The table below lists the maximum atomic spin moment and Fermi velocity of 13 crystals that contain copper. All values were calculated with r2SCAN in VASP. Before these calculations, the structures had been relaxed with another method, PBEsol.

```
crystal     structure  max. spin moment of an atom (μB)  mean Fermi velocity (×10⁵ m/s)
ErCuSn   half-Heusler                               2.8                            0.39
ZnCuO2          P-4m2                               0.6                            2.34
FeCoCu           P3m1                               2.7                            2.71
ScTiCu2        P4/mmm                               0.5                            2.98
Ti2CoCu        P4/mmm                               1.3                            3.27
Co2NiCu         P-6m2                               1.9                            3.45
CoCuAg           Imm2                               1.8                            3.99
CoCu             C2/m                               1.8                            4.05
GdCu        CsCl type                               6.9                            4.92
CoCu        NiAs type                               1.9                            5.26
CoCu2       CdI2 type                               1.8                            5.28
MnAl2Cu        P4/mmm                               2.8                            5.33
CoCu2        fluorite                               1.9                            7.26
```

The maximum atomic spin moment ranges from 0.5 μB for ScTiCu2 to 6.9 μB for GdCu. For these crystals the Fermi velocity and the maximum atomic spin moment appear unrelated, at least in any way that is clear from the table.